## Point defects in crystals that contain mercury: calculated density of states near the Fermi level, defect formation energy and maximum shift of a host atom

For 8 point defects in crystals that contain mercury we collect here the density of states near the Fermi level, defect formation energy and maximum shift of a host atom, obtained from calculations with PBEsol in VASP.

| crystal | crystal structure | defect | DOS within 0.4 eV of the Fermi level (states/eV per atom) | defect formation energy (eV) | max. shift of a host atom (Å) |
|---|---|---|---|---|---|
| YHg | CsCl type | O interstitial, cell of 33 atoms | 0.833 | -3.89 | 0.6 |
| BaHg | CsCl type | Ba vacancy, cell of 31 atoms | 0.790 | 1.98 | 0.2 |
| LaHg2 | P6/mmm | B interstitial, cell of 37 atoms | 0.667 | 2.21 | 0.1 |
| LiHg | CsCl type | H interstitial, cell of 33 atoms | 0.299 | 0.45 | 0.3 |
| Hg | P6/mmm | O interstitial, cell of 28 atoms | 0.286 | 0.02 | 0.5 |
| Zn4HgAs3 | P4/mmm | As-on-Hg antisite, cell of 32 atoms | 0.241 | 1.08 | 0.6 |
| Na2HgSn | F-43m | Hg vacancy, cell of 31 atoms | 0.229 | 1.04 | 0.3 |
| Ba2CuHgO4 | P4/mmm | Hg-on-Ba antisite, cell of 32 atoms | 0.120 | 6.25 | 0.0 |

Of the crystals in the table, the Hg-on-Ba antisite in Ba2CuHgO4 has the highest defect formation energy, at 6.25 eV, and the O interstitial in YHg the lowest, at -3.89 eV. The defect formation energy and the maximum shift of a host atom broadly run against each other: where the defect formation energy is higher, the maximum shift of a host atom is usually smaller. Compare the As-on-Hg antisite in Zn4HgAs3 with the H interstitial in LiHg. Although the As-on-Hg antisite in Zn4HgAs3 has the higher defect formation energy (1.08 eV versus 0.45 eV), its maximum shift of a host atom of 0.6 Å is larger than that of the H interstitial in LiHg, which is 0.3 Å.

The energies listed are for neutral defects, where atoms are exchanged with the pure elements.